## Point defects in crystals that contain tellurium: defect formation energy and maximum gap near the Fermi level

Each row holds one of 12 point defects in crystals that contain tellurium. The columns give the defect formation energy and maximum gap near the Fermi level, calculated with r2SCAN+D3(BJ)-ATM in the unnamed code.

| crystal | crystal structure | defect | defect formation energy (eV) | max. gap near the Fermi level (eV) |
|---|---|---|---|---|
| Zn5CdTeSe5 | Cm | Se interstitial, cell of 37 atoms | 1.90 | 1.46 |
| W2Mo2TeSe7 | P3m1 | Se vacancy (site 5 of 7), cell of 35 atoms | 3.43 | 0.62 |
| W2Mo2TeS7 | P3m1 | Mo vacancy (site 1 of 2), cell of 35 atoms | 6.43 | 0.43 |
| Mg2Zn4Te5Se | P3m1 | Zn-on-Mg antisite (site 1 of 2), cell of 36 atoms | 0.93 | 1.33 |
| MgTe | rock salt | Te vacancy, cell of 53 atoms | 3.51 | 0.98 |
| CaTe | rock salt | Ca vacancy, cell of 31 atoms | 2.27 | 1.99 |
| YBiTeO2 | I4mm | Y interstitial, cell of 26 atoms | -0.08 | 1.65 |
| Zn2Cd3Te3S2 | R3m | S-on-Te antisite (next to 4 Cd), cell of 30 atoms | -0.92 | 0.61 |
| Zn3TeO6 | R3 | Zn vacancy (site 3 of 3), cell of 39 atoms | 6.18 | 2.03 |
| Mo4TeSe4S3 | Cm | Se-on-S antisite (site 3 of 3), cell of 24 atoms | 0.50 | 0.86 |
| Ga2Ag2Te3S | C2 | S-on-Te antisite (site 1 of 2), cell of 32 atoms | -0.46 | 0.93 |
| CdHg2Te2Se | P3m1 | Cd vacancy, cell of 23 atoms | 2.62 | 0.31 |

These data show no clear dependence of the defect formation energy on the maximum gap near the Fermi level. The largest value of the maximum gap near the Fermi level is 2.03 eV, for the Zn vacancy in Zn3TeO6. The smallest is 0.31 eV, for the Cd vacancy in CdHg2Te2Se. The 3 crystals that contain molybdenum have a mean maximum gap near the Fermi level of 0.64 eV. The other crystals have a mean of 1.25 eV.

The pure elements serve as the source and sink of exchanged atoms. All defects are neutral.